**Computed band gaps of crystals of space group I-4**

For 10 crystals of space group I-4 we computed the band gaps at the HSE03 level in the unnamed plane-wave code. The results are given in the following table. Before these calculations, all structures were relaxed with PBE. The mean atomic mass in the table comes straight from the formula, not from the calculations.

| crystal | band gap (eV) | mean atomic mass (u) |
|---|---|---|
| BAsO4 | 6.159 | 25.0 |
| ScAsO4 | 6.090 | 30.6 |
| AlAsO4 | 6.008 | 27.7 |
| SnSiO4 | 4.654 | 35.1 |
| Zn4SiGeO8 | 3.811 | 35.0 |
| AlCuSiSe4 | 2.602 | 62.1 |
| Ga2CdSe4 | 2.071 | 81.1 |
| GaInCdSe4 | 1.797 | 87.5 |
| In2CdSe4 | 1.613 | 94.0 |
| CrAsO4 | 0.000 | 31.8 |

Of all the crystals listed, BAsO4 has the largest band gap at 6.159 eV, while CrAsO4 has the smallest at 0.000 eV. Broadly speaking, the crystals whose band gap is larger are the ones whose mean atomic mass is lower. For AlCuSiSe4 against CrAsO4 it works the other way: the larger band gap belongs to AlCuSiSe4 (2.602 eV against 0.000 eV), but the mean atomic mass of AlCuSiSe4 is higher (62.1 u against 31.8 u). On average, the band gap is 2.021 eV for the 4 crystals that contain selenium and 4.454 eV for all others.